Calculations with r2SCAN+D3(BJ), run in VASP 6.6.1, provide the gap between filled and empty levels and maximum shift of a host atom of the 12 point defects in crystals that contain selenium below.

```
crystal,crystal structure,defect,gap between filled and empty levels (eV),max. shift of a host atom (Å)
ZrHfSeS3,P3m1,"O interstitial, cell of 25 atoms",0.86,0.9
BiSb3Se6,R3m,"Bi-on-Sb antisite (site 3 of 3), cell of 30 atoms",0.27,0.1
Ga2TeSe,P-6m2,"Li interstitial, cell of 33 atoms",0.00,0.1
Mo4TeSeS6,Cm,"Se-on-S antisite (site 4 of 6), cell of 24 atoms",0.67,0.0
GaInSe2,P-3m1,"Ga vacancy, cell of 31 atoms",0.00,1.1
TiSnSeS3,P3m1,"Se vacancy, cell of 23 atoms",0.15,0.6
GeSn2Se6,P-31m,"Se vacancy, cell of 26 atoms",0.00,0.3
WSeS,Pm,"S vacancy (site 1 of 4), cell of 23 atoms",0.45,0.1
SnSe2,CdI2 type,"Se vacancy, cell of 26 atoms",0.00,0.2
W2TeSe2S,P3m1,"Se vacancy (site 1 of 2), cell of 23 atoms",0.52,0.1
Mo4Te3SeS4,Cm,"Te-on-Mo antisite (next to 4 S and 2 Te), cell of 24 atoms",0.06,0.4
HfPtSe2S2,Pm,"S-on-Pt antisite, cell of 24 atoms",0.84,0.3
```

The 7 crystals that contain sulfur have a mean gap between filled and empty levels of 0.51 eV, the others a mean of 0.05 eV. In these crystals, the gap between filled and empty levels does not follow the maximum shift of a host atom in any clear way.